**Films with (110) faces that contain tantalum: work function, density of states near the Fermi level and mean nearest-neighbour distance**

We calculated the work function, density of states near the Fermi level and mean nearest-neighbour distance of 16 films with (110) faces that contain tantalum with r2SCAN. The calculations were run in VASP. The results are in the table.

```
crystal          crystal structure    film  work function (eV)  DOS within 0.2 eV of the Fermi level (states/eV per atom)  mean nearest-neighbour distance (Å)
TiTaSi4(110)                  F222   8.3 Å                 4.2                                                      0.501                                 2.51
MgTaN2(110)                 P4/mmm   4.4 Å                 2.3                                                      0.262                                 2.10
HfTaB2(110)                 P4/mmm   9.3 Å                 5.0                                                      0.541                                 2.30
TaNb2CN2(110)                 I4mm   6.6 Å                 3.2                                                      0.449                                 2.13
TiTaC2(110)                 P4/mmm   8.8 Å                 3.8                                                      0.213                                 2.13
Ta2NbIr(110)               Heusler   4.5 Å                 4.4                                                      1.035                                 2.64
TaVRu2(110)                 P4/mmm  10.3 Å                 4.7                                                      0.955                                 2.57
TaW(110)                      Cmme   6.6 Å                 4.0                                                      1.106                                 2.66
TaC(110)               zinc blende  17.0 Å                 4.1                                                      0.318                                 2.06
Ta(110)                        bcc   9.3 Å                 4.9                                                      1.228                                 2.78
TiTaSi2Ge2(110)               F222   6.3 Å                 4.7                                                      0.469                                 2.46
TiTaRu2(110)                P4/mmm   6.5 Å                 4.6                                                      0.737                                 2.64
TaNbRu2(110)                P4/mmm   4.3 Å                 4.4                                                      0.905                                 2.62
Ta2W2Mo3(110)                 C2/m   8.7 Å                 4.5                                                      0.708                                 2.64
TaO2(110)                 I4_1/amd   4.3 Å                 3.2                                                      0.359                                 1.92
Ta3Ru(110)                  P4/mmm   6.8 Å                 4.6                                                      1.013                                 2.71
```

The highest density of states near the Fermi level belongs to Ta(110), with 1.228 states/eV per atom. The lowest density of states near the Fermi level belongs to TiTaC2(110), with 0.213 states/eV per atom. Crystals with a higher density of states near the Fermi level mostly have a larger mean nearest-neighbour distance as well. This is a trend, not a strict rule. The trend does not hold for TaVRu2(110) and Ta2W2Mo3(110). TaVRu2(110) has a density of states near the Fermi level of 0.955 states/eV per atom and Ta2W2Mo3(110) one of 0.708 states/eV per atom. Still, the mean nearest-neighbour distance of TaVRu2(110) is smaller: 2.57 Å against 2.64 Å.